For 13 crystals that contain zirconium we tabulate the mean nearest-neighbour distances. These are computed results, obtained with PBEsol using VASP. Unlike the other columns, the mean atomic mass is fixed by the formula and was not computed.

```
crystal,mean atomic mass (u),mean nearest-neighbour distance (Å)
ZrCo6Si2Ge4 (P-6m2),61,2.3985
ZrSn3O8 (R-3),48,2.0765
ZrPtPb3O7 (I4mm),85,2.1355
ZrAg2 (I4/mmm),102,2.8663
Zr3VC4 (Pm-3m),47,2.2786
ZrMo5N6 (P-3m1),55,2.1478
ZrHfSeC (R3m),90,2.4102
ZrSiO4 (Pmmm),31,1.8968
Zr2CN (Pm),52,2.2949
ZrNi (CsCl type),75,2.7422
Zr5CN4 (R-3m),52,2.2813
Zr2Ti2VN5 (R3m),40,2.1459
ZrRu2 (P6_3/mmc),98,2.6759
```

For the mean nearest-neighbour distance, the extremes are ZrAg2 (2.8663 Å) and ZrSiO4 (1.8968 Å), the former being the largest and the latter the smallest. The mean nearest-neighbour distance and the mean atomic mass tend to rise together: a larger mean nearest-neighbour distance mostly goes with a higher mean atomic mass. The trend does not hold for Zr2CN and ZrPtPb3O7. Although the mean nearest-neighbour distance of Zr2CN is larger (2.2949 Å against 2.1355 Å), its mean atomic mass of 52 u is lower than the 85 u of ZrPtPb3O7. Although ZrPtPb3O7 and Zr2Ti2VN5 are almost matched in mean nearest-neighbour distance (2.1355 Å versus 2.1459 Å), they are well apart in mean atomic mass (85 u versus 40 u).